Density of states near the Fermi level and maximum atomic spin moment of crystals of space group P4/mmm: calculated values

I ran rev-vdW-DF2 calculations in VASP for 9 crystals of space group P4/mmm, and the table gives their density of states near the Fermi level and maximum atomic spin moment. The crystal structures used here had been relaxed beforehand with PBEsol. The mean atomic mass in the table is not a result of the calculations. It follows from the formula of each crystal.

```
crystal,DOS within 0.2 eV of the Fermi level (states/eV per atom),mean atomic mass (u),max. spin moment of an atom (μB)
Al2CoCu,0.48,44,0.0
V2MnCo,0.89,54,1.1
NiAg,1.20,83,0.3
FeCo3,1.11,58,2.4
La2AlRuO6,0.34,50,0.3
Mn3NiN,0.90,48,3.2
NiPt,1.56,127,0.7
La2AlFeO6,0.26,46,2.0
Co5Si3Ge2,0.66,52,0.5
```

In this set, Mn3NiN has the largest maximum atomic spin moment and Al2CoCu the smallest maximum atomic spin moment, with values of 3.2 μB and 0.0 μB. The density of states near the Fermi level does not follow the maximum atomic spin moment in any clear way here.